Results for crystals of two elements: band gap, volume per atom and density

We calculated the band gap, volume per atom and density of 13 crystals of two elements with GFN1-xTB, using tblite. The results are collected in the table. Unlike the other columns, the mean atomic mass followed directly from the formula.

```
crystal             band gap (eV)  volume per atom (Å³)  mean atomic mass (u)  density (g/cm³)
SiC (P6_3/mmc)               1.56                 15.48                  20.0             2.15
BP (wurtzite)                2.57                 11.98                  20.9             2.90
GeC3 (P-6m2)                 0.00                 13.96                  27.2             3.23
Ge5C7 (P3m1)                 0.00                 11.64                  37.3             5.32
Si3Ge (R3m)                  0.33                 22.53                  39.2             2.89
Si7Sn (P3m1)                 0.00                 23.03                  39.4             2.84
GeC (R3m)                    3.02                 12.42                  42.3             5.66
WS3 (ReO3 type)              0.00                 25.44                  70.0             4.57
AgCl (P6_3/mmc)              2.52                 25.86                  71.7             4.60
AgCl (zinc blende)           2.65                 27.68                  71.7             4.30
CuBr2 (P4/mmm)               0.00                 29.03                  74.5             4.26
PtS (P4_2/m)                 0.23                 17.79                 113.6            10.60
AgI (CsCl type)              0.54                 27.02                 117.4             7.22
```

The largest volume per atom in the table was found for CuBr2, at 29.03 Å³. The smallest volume per atom was that of Ge5C7, at 11.64 Å³. There was a general trend in the table for the volume per atom to be larger when the mean atomic mass was higher. The trend did not hold for Ge5C7 and SiC: Ge5C7 had the higher mean atomic mass (37.3 u, against 20.0 u for SiC), but its volume per atom, 11.64 Å³, was smaller than that of SiC, 15.48 Å³.